**Calculated maximum zone-centre phonon frequency without LO shift, volume per atom and density of crystals that contain tellurium**

This table presents the maximum zone-centre phonon frequency without LO shift, volume per atom and density of 11 crystals that contain tellurium. The values were computed with PET-OMAD-S using UPET. Unlike the other columns, the mean atomic mass is determined by the formula alone and was not calculated.

| crystal | structure | max. phonon at Γ, no LO shift (cm⁻¹) | volume per atom (Å³) | density (g/cm³) | mean atomic mass (u) |
|---|---|---|---|---|---|
| Hg8Te7Se | Pmm2 | 153 | 33.89 | 7.891 | 161 |
| Cd2HgTe2Se | I-4m2 | 164 | 32.24 | 6.520 | 127 |
| HgSnTeS | Pmm2 | 205 | 27.05 | 7.351 | 120 |
| KLiCu2Te2 | P-3m1 | 305 | 22.51 | 5.267 | 71 |
| Cd2Hg2Te2SeS | Pmm2 | 266 | 30.42 | 6.770 | 124 |
| ZnCdTeSe | P3m1 | 183 | 28.09 | 5.681 | 96 |
| SnTe2 | Fd-3m | 142 | 29.98 | 6.904 | 125 |
| Mg2TeS | P-4m2 | 302 | 27.47 | 3.147 | 52 |
| Mg6Te2SeS3 | P31m | 335 | 26.35 | 3.026 | 48 |
| Be2Cd4Te3Se3 | P3m1 | 512 | 27.07 | 5.558 | 91 |
| WTeS | F-43m | 414 | 21.80 | 8.721 | 114 |

The volume per atom is largest for Hg8Te7Se, with 33.89 Å³, and smallest for WTeS, with 21.80 Å³. A larger volume per atom is usually accompanied by a lower maximum zone-centre phonon frequency without LO shift in this table. Not every pair follows the trend. Be2Cd4Te3Se3, whose volume per atom is larger than that of KLiCu2Te2 (27.07 Å³ versus 22.51 Å³), has a maximum zone-centre phonon frequency without LO shift of 512 cm⁻¹, which is higher than the 305 cm⁻¹ found for KLiCu2Te2. The 4 crystals that contain mercury have a mean volume per atom of 30.90 Å³, compared with 26.18 Å³ for the others. With volumes per atom of 27.47 Å³ and 27.07 Å³, Mg2TeS and Be2Cd4Te3Se3 are almost alike in this respect, whereas their maximum zone-centre phonon frequencies without LO shift, 302 cm⁻¹ and 512 cm⁻¹, are clearly apart.